**Status of the mean nearest-neighbour distance and formation energy calculations for crystals of space group R3**

Below are the mean nearest-neighbour distance and formation energy for 20 crystals of space group R3. I obtained every value from MACE-MPA-0 calculations run in MACE.

```
crystal      mean nearest-neighbour distance (Å)  formation energy (eV/atom)
LuSc2AlO6                                 2.0071                     -3.5383
MgTi2ZnO6                                 1.9018                     -2.8011
LiTi2SbO6                                 1.9255                     -2.5717
Hf2ZnHgO6                                 2.0588                     -2.5263
CeTaPb2O6                                 2.1415                     -2.4362
Al3Ga4InO12                               1.9209                     -2.3603
LiNb2AgO6                                 2.0030                     -2.2661
Mg2GeSnO6                                 1.9745                     -2.2092
TiAlBi2O6                                 2.0328                     -2.1952
ScInBi2O6                                 2.1527                     -2.0305
AlInSn2O6                                 2.0246                     -1.8613
KNaSb2O6                                  2.1089                     -1.7776
ZnSn2PbO6                                 2.1258                     -1.5496
TiRu2BiO6                                 2.0402                     -1.5372
Al2In2S3O3                                2.1621                     -1.3416
Cr2AlSbSe6                                2.5810                     -0.5093
TiAg2WS6                                  2.3501                     -0.4144
Cr3FeSi4                                  2.3126                     -0.3530
Pd4SeS7                                   2.2213                     -0.2030
SnBiPS6                                   2.3653                     -0.1195
```

I see a general tendency for a larger mean nearest-neighbour distance to go with a higher formation energy. The trend does not hold for CeTaPb2O6 and AlInSn2O6. Although the mean nearest-neighbour distance of CeTaPb2O6 is larger (2.1415 Å compared with 2.0246 Å), its formation energy of -2.4362 eV/atom is lower than the -1.8613 eV/atom of AlInSn2O6. I see a further case with LuSc2AlO6 and Al3Ga4InO12: LuSc2AlO6 has the larger mean nearest-neighbour distance (2.0071 Å, compared with 1.9209 Å for Al3Ga4InO12), but its formation energy is lower, at -3.5383 eV/atom against -2.3603 eV/atom.